# Computed values for point defects in crystals that contain sulfur: maximum gap near the Fermi level, distance to the site's neighbours and change in volume per atom

This table gives calculated values of the maximum gap near the Fermi level, distance to the site's neighbours and change in volume per atom for 18 point defects in crystals that contain sulfur. The calculations were carried out with HSE06 in the unnamed plane-wave code.

```
crystal       crystal structure                      defect  max. gap near the Fermi level (eV)  mean distance to neighbours (Å)  change in volume (%)
Mg3Pb4Se4S3                 R3m                    8.33% Sn                               0.708                             2.99                −0.252
Mg2AlAgS4                 I-42m  Ca-doped, cell of 64 atoms                               3.487                             2.67                 1.033
In2S3                      R-3c  Si-doped, cell of 30 atoms                               0.970                             2.41                −1.595
In2SeS2                  I4_1md  Po-doped, cell of 40 atoms                               2.373                             2.88                 1.913
PbS                   rock salt                    6.25% Mg                               0.830                             2.77                −1.941
HgS                 zinc blende                    12.5% Pb                               0.203                             2.78                 4.779
MgCd5S6                    P3m1  Te-doped, cell of 36 atoms                               2.037                             2.78                 1.869
In2Ag2Se3S                   C2  Zn-doped, cell of 32 atoms                               1.104                             2.45                −1.873
Sr2ZnCu2S2O2             I4/mmm                      10% Cl                               2.112                             3.06                 3.678
AgGaS2                    I-42d  Al-doped, cell of 64 atoms                               2.283                             2.26                −0.110
BaBBiS4                     P-1  Zn-doped, cell of 42 atoms                               1.828                             2.23                −0.324
AlAgS2                     P3m1                    12.5% Te                               1.979                             2.63                 5.969
AgCSN                      Pnnm                    6.25% Se                               3.379                             1.81                 0.643
MgHgS2                       Cm  Cd-doped, cell of 32 atoms                               1.946                             2.54                 0.764
PtS                      P4_2/m                    12.5% Bi                               0.253                             2.67                 5.486
BaLaAlS4                 P2_1/m  Gd-doped, cell of 28 atoms                               2.674                             2.84                −0.647
PdS                      P4_2/m   O-doped, cell of 32 atoms                               0.890                             2.18                −2.322
ZnS                      P6_3mc  Ti-doped, cell of 48 atoms                               1.530                             2.46                 0.827
```

For the crystals listed, the change in volume per atom and the maximum gap near the Fermi level appear to vary independently of each other. Averaged over the 3 crystals that contain aluminium, the maximum gap near the Fermi level is 2.713 eV. For the remaining crystals the mean is 1.496 eV. Of all the entries, HgS with 12.5% Pb shows the smallest maximum gap near the Fermi level and Ca-doped Mg2AlAgS4 the largest, with values of 0.203 eV and 3.487 eV respectively.